Using the unnamed code at the r2SCAN level, the volume per atom and density of states near the Fermi level were obtained for 8 crystals of space group P-62m. They are listed below. The mean atomic mass is not a calculated result. It follows from the formula.

```
crystal      volume per atom (Å³)  DOS within 0.2 eV of the Fermi level (states/eV per atom)  mean atomic mass (u)
Cu2Si                       12.04                                                      0.209                 51.73
Si                          13.97                                                      0.422                 28.09
Zr3Al3Cu2Rh                 16.79                                                      0.693                 64.96
Sc3Al3Ga2Ru                 17.58                                                      0.477                 50.70
Zr6ZnSb2                    21.95                                                      0.542                 95.14
Lu3Sc5S                     24.07                                                      1.066                 86.86
Lu3Sc5Se                    24.75                                                      1.042                 92.07
Lu3Sc5Te                    25.91                                                      0.952                 97.48
```

The density of states near the Fermi level and the volume per atom tend to rise together. Lu3Sc5S and Lu3Sc5Te go against this: Lu3Sc5S has the higher density of states near the Fermi level (1.066 states/eV per atom against 0.952 states/eV per atom), yet its volume per atom is smaller (24.07 Å³ against 25.91 Å³). In the series Lu3Sc5S 24.07 Å³, Lu3Sc5Se 24.75 Å³, Lu3Sc5Te 25.91 Å³, only one element changes, going down a group, and the volume per atom rises at each step. The volume per atom ranges from 12.04 Å³ for Cu2Si to 25.91 Å³ for Lu3Sc5Te. The 3 crystals that contain lutetium have a mean volume per atom of 24.91 Å³. The others average 16.47 Å³.